Below are 9 crystals that contain arsenic. For each one the table gives the elastic constant C12, longitudinal speed of sound, transverse speed of sound and density, as calculated with PET-OMat-S in UPET.

| crystal | structure | C12 (GPa) | longitudinal speed of sound (km/s) | transverse speed of sound (km/s) | density (g/cm³) |
|---|---|---|---|---|---|
| ZnSnAs2 | P3m1 | 42 | 3.99 | 2.20 | 5.247 |
| Ga2AsP | P3m1 | 44 | 5.18 | 3.03 | 4.565 |
| AuAsO2 | R-3m | 62 | 3.97 | 1.62 | 8.474 |
| Al3AsP2 | P-4m2 | 30 | 6.99 | 3.98 | 2.775 |
| Al5Sb3As2 | I-4m2 | 22 | 4.97 | 2.84 | 3.935 |
| ZnGeAsP | R3m | 58 | 4.45 | 2.25 | 4.543 |
| Cs3SbAsCl9 | P3m1 | 6 | 2.32 | 1.31 | 3.148 |
| KSnAs | P6_3mc | 17 | 3.29 | 1.91 | 3.930 |
| Ga7As3P4 | R3m | 38 | 5.28 | 3.12 | 4.494 |

A higher density mostly comes with a higher elastic constant C12 in this table, though not in every case. Exceptions exist. For ZnSnAs2, the density is 5.247 g/cm³ and the elastic constant C12 42 GPa, for ZnGeAsP they are 4.543 g/cm³ and 58 GPa, so the density of ZnSnAs2 is higher while its elastic constant C12 is lower. KSnAs also breaks the pattern relative to Al3AsP2. With 3.930 g/cm³, its density is higher than the 2.775 g/cm³ of Al3AsP2, while its elastic constant C12 is lower, at 17 GPa compared with 30 GPa.